## Density of states near the Fermi level and mean nearest-neighbour distance of films that contain zirconium

The table listed the density of states near the Fermi level and mean nearest-neighbour distance of 7 films that contain zirconium, calculated with PBE in Quantum ESPRESSO 7.5.

```
crystal         crystal structure                     film  DOS within 0.2 eV of the Fermi level (states/eV per atom)  mean nearest-neighbour distance (Å)
ZrC(001)                        –  12 Å, Zr at the surface                                                        0.2                                 2.31
ZrTiCrN3(010)                Imm2                    8.8 Å                                                        0.3                                 2.09
ZrN(10-10)              NiAs type                    8.3 Å                                                        0.4                                 2.24
ZrPtSi2(100)               Pmn2_1                    6.1 Å                                                        0.5                                 2.55
ZrS(110)                   P4/nmm                    5.1 Å                                                        0.6                                 2.59
ZrTe(001)                    Pnma                   14.1 Å                                                        0.8                                 2.89
Zr2Ir3Ru3(111)                  –   9 Å, Ru at the surface                                                        1.2                                 2.73
```

A larger mean nearest-neighbour distance mostly went together with a higher density of states near the Fermi level. Compared with ZrTiCrN3(010), ZrC(001) had a larger mean nearest-neighbour distance, 2.31 Å against 2.09 Å, but a lower density of states near the Fermi level, 0.2 states/eV per atom against 0.3 states/eV per atom, contrary to the tendency. The mean nearest-neighbour distance ranged from 2.09 Å for ZrTiCrN3(010) to 2.89 Å for ZrTe(001).